## Table of density and mean nearest-neighbour distance for crystals that contain silicon

This table gives the density and mean nearest-neighbour distance of 15 crystals that contain silicon as calculated with SevenNet-l3i5 in SevenNet. Mean atomic masses were worked out from the formulas and do not depend on the method of calculation.

```
crystal,mean atomic mass (u),density (g/cm³),mean nearest-neighbour distance (Å)
Si2GePb5 (Cm),146,6.913,2.78
CuAuHg2Si2 (F222),120,10.825,2.70
SiGeO4 (R-3m),27,2.380,1.64
Cd2SiGeAs2P2 (P1),67,4.640,2.39
CuAgSi4P6 (Cm),39,3.498,2.26
Cu2SiS3 (Cmc2_1),42,3.909,2.18
Si7Ge9 (P3m1),53,3.967,2.42
CoNiSi4 (Pmmn),38,4.908,2.31
HfTaSi4 (F222),79,8.544,2.62
Ba3Si6N4O9 (P3),35,4.045,1.80
VMo2Si2N5 (R3m),37,6.872,1.97
Pt2Si (P6_3/mmc),139,15.239,2.55
TaSi (I-4m2),105,10.253,2.56
SiC (P-6m2),20,2.959,1.77
Mg2SiGeO6 (R3),25,4.268,1.87
```

The highest density in this set belongs to Pt2Si (15.239 g/cm³) and the lowest to SiGeO4 (2.380 g/cm³). In most pairs of crystals, the one with the higher density also has the larger mean nearest-neighbour distance.

Compare VMo2Si2N5 with Si7Ge9: although VMo2Si2N5 has the higher density, 6.872 g/cm³ as opposed to 3.967 g/cm³, its mean nearest-neighbour distance (1.97 Å) is smaller than that of Si7Ge9 (2.42 Å). Averaged over the 3 crystals that contain oxygen, the density is 3.564 g/cm³, and over the remaining ones it is 6.877 g/cm³. Although Si2GePb5 (6.913 g/cm³) and VMo2Si2N5 (6.872 g/cm³) hardly differ in density, the mean nearest-neighbour distance is 2.78 Å for the first and 1.97 Å for the second.